# Calculated minimum direct gaps of crystals of four elements

Below are minimum direct gaps of 7 crystals of four elements, calculated with optB88-vdW using VASP 6.6.1. Geometries come from a prior relaxation with r2SCAN+D3(BJ). Mean atomic masses come straight from the formulas, not from the calculations.

| crystal | structure | minimum direct gap (eV) | mean atomic mass (u) |
|---|---|---|---|
| SnH9C3I | P2_1/m | 3.923 | 20.77 |
| SeC2S2N2 | Pnma | 2.299 | 27.88 |
| NaTi2HO5 | Cm | 0.361 | 22.19 |
| AlB3AsN3 | Pmm2 | 0.962 | 22.04 |
| SnH9C3Br | P2_1/m | 4.359 | 17.41 |
| NaHf2HO5 | Cm | 2.976 | 51.22 |
| SnH9C3Cl | P2_1/m | 4.669 | 14.23 |

At the top of the range in minimum direct gap stands SnH9C3Cl with 4.669 eV. At the bottom stands NaTi2HO5 with 0.361 eV. Crystals with a larger minimum direct gap mostly have a lower mean atomic mass. The trend does not hold for NaHf2HO5 and NaTi2HO5. Although the minimum direct gap of NaHf2HO5 is larger (2.976 eV versus 0.361 eV), its mean atomic mass is higher (51.22 u versus 22.19 u). Along the series SnH9C3Cl 4.669 eV, SnH9C3Br 4.359 eV, SnH9C3I 3.923 eV, where one element moves down its group, the minimum direct gap falls at each step.